This table gives calculated values, not measured ones: the minimum direct gaps of 9 crystals that contain selenium, obtained with r2SCAN in the unnamed code. All calculations use structures relaxed beforehand with PBE. The formula alone fixes the mean atomic mass, so this column is not a calculated result.

| crystal | mean atomic mass (u) | minimum direct gap (eV) |
|---|---|---|
| Al2Se3 (P6_1) | 58 | 3.0 |
| TiSe2O6 (P2_1/c) | 34 | 2.9 |
| Mg2Zn2Te3Se (R3m) | 80 | 1.8 |
| Mg2Zn3SnSe3S3 (P31m) | 58 | 1.5 |
| ZrCdSeC (P3m1) | 74 | 1.3 |
| ZnCd3Se2S2 (Cm) | 78 | 1.2 |
| Zn2Cd2Te3Se (R3m) | 102 | 0.9 |
| Pb4TeSeS2 (R3m) | 137 | 0.8 |
| Sn4PbTe4Se (I4mm) | 127 | 0.3 |

Where the mean atomic mass is higher, the minimum direct gap is mostly smaller. Mg2Zn2Te3Se departs from this tendency: its mean atomic mass is higher than that of ZrCdSeC (80 u against 74 u), yet its minimum direct gap is larger (1.8 eV against 1.3 eV).

Among the 4 crystals that contain tellurium, the mean minimum direct gap is 1.0 eV, against 2.0 eV for all other entries. The minimum direct gap ranges from 0.3 eV for Sn4PbTe4Se to 3.0 eV for Al2Se3.